**Crystals of three elements: calculated density and volume per atom**

The following table summarizes calculated density and volume per atom for 8 crystals of three elements. The calculations employed PET-MAD-S 1.6 as implemented in UPET 0.3.1. The mean atomic mass is not a computed quantity but follows directly from the chemical formula.

```
crystal	structure	density (g/cm³)	mean atomic mass (u)	volume per atom (Å³)
Sn2PbTe3	P-3m1	6.842	137.9	33.47
Pd2GeBi	Cm	10.540	123.6	19.48
WSO	Cmmm	8.922	77.3	14.39
SnPb3F10	Pmmm	7.948	66.4	13.88
CaPbO3	cubic perovskite	6.630	59.1	14.79
NbPS	Immm	5.299	52.0	16.29
Ga2InN3	Cmc2_1	6.502	49.4	12.61
PdAs2O6	P-31m	6.163	39.1	10.54
```

The largest volume per atom in the table, 33.47 Å³, belongs to Sn2PbTe3, and the smallest, 10.54 Å³, to PdAs2O6. Crystals with a higher mean atomic mass tend to have a larger volume per atom. One departure from the trend concerns WSO and NbPS: the mean atomic mass of WSO is higher (77.3 u versus 52.0 u), yet its volume per atom (14.39 Å³) is smaller than that of NbPS (16.29 Å³). Averaged over the 3 crystals that contain lead, the volume per atom is 20.71 Å³. The other crystals average 14.66 Å³.